Computed ionisation energy, electron affinity and minimum direct gap in films with (11-20) faces

All ionisation energy, electron affinity and minimum direct gap values in the following table come from PW91 calculations in Quantum ESPRESSO 7.5. The table covers 6 films with (11-20) faces. I took crystal structures that had already been relaxed with PBE.

| crystal | crystal structure | film | ionisation energy (eV) | electron affinity (eV) | minimum direct gap (eV) |
|---|---|---|---|---|---|
| Si5Ge(11-20) | P3m1 | 7.8 Å, H-capped | 4.78 | 3.534 | 1.3 |
| NaBiTeSe(11-20) | R3m | 8.7 Å | 4.93 | 3.557 | 1.5 |
| Mg2AsI(11-20) | R3m | 8.9 Å | 5.13 | 3.790 | 1.4 |
| Cd2AsCl(11-20) | P3m1 | 9.0 Å | 5.19 | 4.425 | 0.8 |
| In2PN(11-20) | P3m1 | 7.8 Å | 5.29 | 4.659 | 0.7 |
| CsKBr2(11-20) | R-3m | 5.0 Å | 5.71 | 1.668 | 4.0 |

I find no clear connection between electron affinity and ionisation energy among these crystals. The highest ionisation energy in the table belongs to CsKBr2(11-20) (5.71 eV), the lowest to Si5Ge(11-20) (4.78 eV).